For 6 crystals of space group R3 that contain carbon, the mean nearest-neighbour distance and minimum direct gap were calculated with PBEsol using VASP 6.6.1. The results are given below. Unlike the other columns, the mean atomic mass follows directly from the formula.

```json
[
  {"crystal": "SrHfC3N6", "mean nearest-neighbour distance (Å)": 1.436, "mean atomic mass (u)": 35.1, "minimum direct gap (eV)": 3.7},
  {"crystal": "Ge7C5", "mean nearest-neighbour distance (Å)": 1.850, "mean atomic mass (u)": 47.4, "minimum direct gap (eV)": 0.7},
  {"crystal": "Fe3RuC4", "mean nearest-neighbour distance (Å)": 1.884, "mean atomic mass (u)": 39.6, "minimum direct gap (eV)": 0.5},
  {"crystal": "Si5SnC6", "mean nearest-neighbour distance (Å)": 1.905, "mean atomic mass (u)": 27.6, "minimum direct gap (eV)": 2.5},
  {"crystal": "Si6GeC5", "mean nearest-neighbour distance (Å)": 1.937, "mean atomic mass (u)": 25.1, "minimum direct gap (eV)": 1.6},
  {"crystal": "Si3C", "mean nearest-neighbour distance (Å)": 1.943, "mean atomic mass (u)": 24.1, "minimum direct gap (eV)": 0.9}
]
```

The mean nearest-neighbour distance is mostly smaller where the mean atomic mass is higher, though not in every case. The tendency does not hold for Ge7C5 and SrHfC3N6. Although Ge7C5 has the higher mean atomic mass, 47.4 u compared with 35.1 u, its mean nearest-neighbour distance of 1.850 Å is larger than the 1.436 Å of SrHfC3N6. At 1.943 Å, the mean nearest-neighbour distance of Si3C is the largest in the set. That of SrHfC3N6, 1.436 Å, is the smallest.